This table collects calculated values of density and volume per atom for 10 crystals of two elements. The calculations used PBE as implemented in VASP. The mean atomic mass in the table comes from the chemical formula, not from the calculations.

```json
[
  {"crystal": "Ni2Pt", "structure": "P6_3/mmc", "density (g/cm³)": 13.46, "mean atomic mass (u)": 104.16, "volume per atom (Å³)": 12.85},
  {"crystal": "GaMo2", "structure": "P6/mmm", "density (g/cm³)": 9.09, "mean atomic mass (u)": 87.21, "volume per atom (Å³)": 15.93},
  {"crystal": "AuPd3", "structure": "Cu3Au type", "density (g/cm³)": 13.37, "mean atomic mass (u)": 129.06, "volume per atom (Å³)": 16.03},
  {"crystal": "ErBe", "structure": "Pmma", "density (g/cm³)": 7.66, "mean atomic mass (u)": 88.14, "volume per atom (Å³)": 19.10},
  {"crystal": "Na2Pd", "structure": "P-3m1", "density (g/cm³)": 3.71, "mean atomic mass (u)": 50.80, "volume per atom (Å³)": 22.71},
  {"crystal": "SnCl", "structure": "I-4m2", "density (g/cm³)": 4.52, "mean atomic mass (u)": 77.08, "volume per atom (Å³)": 28.29},
  {"crystal": "Sc4Te", "structure": "P6/mmm", "density (g/cm³)": 3.06, "mean atomic mass (u)": 61.48, "volume per atom (Å³)": 33.35},
  {"crystal": "CsB", "structure": "WC type", "density (g/cm³)": 3.13, "mean atomic mass (u)": 71.86, "volume per atom (Å³)": 38.10},
  {"crystal": "AuI3", "structure": "ReO3 type", "density (g/cm³)": 5.20, "mean atomic mass (u)": 144.42, "volume per atom (Å³)": 46.13},
  {"crystal": "Ba3Zn", "structure": "Cu3Au type", "density (g/cm³)": 4.21, "mean atomic mass (u)": 119.34, "volume per atom (Å³)": 47.10}
]
```

As a rule, a larger volume per atom goes with a lower density, though the rule need not hold for every pair. One exception is AuI3. Its volume per atom of 46.13 Å³ exceeds the 22.71 Å³ of Na2Pd, but its density (5.20 g/cm³) is higher than that of Na2Pd (3.71 g/cm³).

A larger volume per atom would by itself make AuI3 less dense than Na2Pd. The atoms of AuI3 are, however, heavier on average. The mean atomic mass is 144.42 u for AuI3 and 50.80 u for Na2Pd. This is why AuI3 is the denser crystal. GaMo2 and AuPd3 have nearly the same volume per atom, 15.93 Å³ and 16.03 Å³. Their densities differ clearly, at 9.09 g/cm³ and 13.37 g/cm³.